The longitudinal speed of sound, Grüneisen parameter and c-axis thermal expansion coefficient at 300 K shown for these 14 crystals of two elements come from r2SCAN calculations run in VASP.

```
crystal          longitudinal speed of sound (km/s)  Grüneisen parameter at 300 K  c-axis thermal expansion coefficient at 300 K (×10⁻⁶/K)
SiGe (P-3m1)                                  6.551                          0.62                                                      4.4
SiGe (P-6m2)                                  6.545                          0.63                                                      4.5
InAs (wurtzite)                               4.146                          0.66                                                      5.5
GaP (wurtzite)                                6.329                          0.73                                                      5.1
SiC (P6_3mc)                                 12.451                          0.73                                                      2.4
HgSe (P3_221)                                 1.910                          0.79                                                     24.8
AlN (R3m)                                    10.938                          0.79                                                      2.7
GaSb (R-3m)                                   4.148                          0.88                                                      6.5
HgTe (P3_221)                                 1.802                          0.92                                                     27.6
BeO (P4_2/mnm)                               11.623                          0.93                                                      3.4
TiN (P6_3/mmc)                                9.079                          1.28                                                      4.9
VSe (WC type)                                 6.285                          1.73                                                     10.4
Mg2Ge (P4/nmm)                                5.499                          1.88                                                     10.4
MoP (NiAs type)                               7.741                          1.92                                                      5.0
```

HgTe has the largest c-axis thermal expansion coefficient at 300 K in the table (27.6 ×10⁻⁶/K). The smallest belongs to SiC (2.4 ×10⁻⁶/K). As a rule, the c-axis thermal expansion coefficient at 300 K is smaller where the longitudinal speed of sound is higher, with some exceptions. VSe has a higher longitudinal speed of sound than InAs (6.285 km/s against 4.146 km/s). Its c-axis thermal expansion coefficient at 300 K, at 10.4 ×10⁻⁶/K, is nevertheless larger than the 5.5 ×10⁻⁶/K of InAs.